## Band gap, formation energy and mean nearest-neighbour distance of crystals of space group P3m1 that contain selenium

The table below lists 15 crystals of space group P3m1 that contain selenium with their band gap, formation energy and mean nearest-neighbour distance, all of them calculated with PBEsol in VASP 6.6.1.

```json
[
  {"crystal": "Mg8Se3S5", "band gap (eV)": 2.59, "formation energy (eV/atom)": -1.333, "mean nearest-neighbour distance (Å)": 2.47},
  {"crystal": "Mg3Zn5SeS7", "band gap (eV)": 1.68, "formation energy (eV/atom)": -1.005, "mean nearest-neighbour distance (Å)": 2.36},
  {"crystal": "BeCd2SeS2", "band gap (eV)": 0.88, "formation energy (eV/atom)": -0.600, "mean nearest-neighbour distance (Å)": 2.33},
  {"crystal": "Zn2Cd4Se5S", "band gap (eV)": 0.60, "formation energy (eV/atom)": -0.582, "mean nearest-neighbour distance (Å)": 2.51},
  {"crystal": "HgPb2Te2Se", "band gap (eV)": 0.55, "formation energy (eV/atom)": -0.161, "mean nearest-neighbour distance (Å)": 2.88},
  {"crystal": "NaLiSe2", "band gap (eV)": 0.28, "formation energy (eV/atom)": -0.816, "mean nearest-neighbour distance (Å)": 2.65},
  {"crystal": "Zn5Hg3SeS7", "band gap (eV)": 0.27, "formation energy (eV/atom)": -0.528, "mean nearest-neighbour distance (Å)": 2.37},
  {"crystal": "CaHgSeO", "band gap (eV)": 0.22, "formation energy (eV/atom)": -1.375, "mean nearest-neighbour distance (Å)": 2.36},
  {"crystal": "ZnCd4HgTe4Se2", "band gap (eV)": 0.00, "formation energy (eV/atom)": -0.365, "mean nearest-neighbour distance (Å)": 2.70},
  {"crystal": "PtTeSe", "band gap (eV)": 0.00, "formation energy (eV/atom)": -0.406, "mean nearest-neighbour distance (Å)": 2.60},
  {"crystal": "Mn4SeS3", "band gap (eV)": 0.00, "formation energy (eV/atom)": -0.310, "mean nearest-neighbour distance (Å)": 2.41},
  {"crystal": "ZnHg2Se3", "band gap (eV)": 0.00, "formation energy (eV/atom)": -0.320, "mean nearest-neighbour distance (Å)": 2.55},
  {"crystal": "AuSbSe2", "band gap (eV)": 0.00, "formation energy (eV/atom)": 0.077, "mean nearest-neighbour distance (Å)": 2.58},
  {"crystal": "AuBiSe2", "band gap (eV)": 0.00, "formation energy (eV/atom)": 0.017, "mean nearest-neighbour distance (Å)": 2.70},
  {"crystal": "MgCd2Hg3Se6", "band gap (eV)": 0.00, "formation energy (eV/atom)": -0.483, "mean nearest-neighbour distance (Å)": 2.63}
]
```

If you sort by formation energy, the band gaps tend to drop as you go, so a higher formation energy mostly goes with a smaller band gap. The tendency does not hold for every pair. HgPb2Te2Se has the higher formation energy (-0.161 eV/atom against -0.483 eV/atom for MgCd2Hg3Se6), yet its band gap of 0.55 eV is larger than that of MgCd2Hg3Se6, at 0.00 eV. We see the same kind of exception again with BeCd2SeS2 and CaHgSeO. Here BeCd2SeS2 has the higher formation energy, -0.600 eV/atom against -1.375 eV/atom for CaHgSeO, so you might expect its band gap to follow, but the band gap of BeCd2SeS2 is larger, at 0.88 eV compared with 0.22 eV. The mean band gap is 1.42 eV for the 3 crystals that contain magnesium and 0.23 eV for all the rest.

Keep in mind that PBEsol usually gives band gaps smaller than those measured.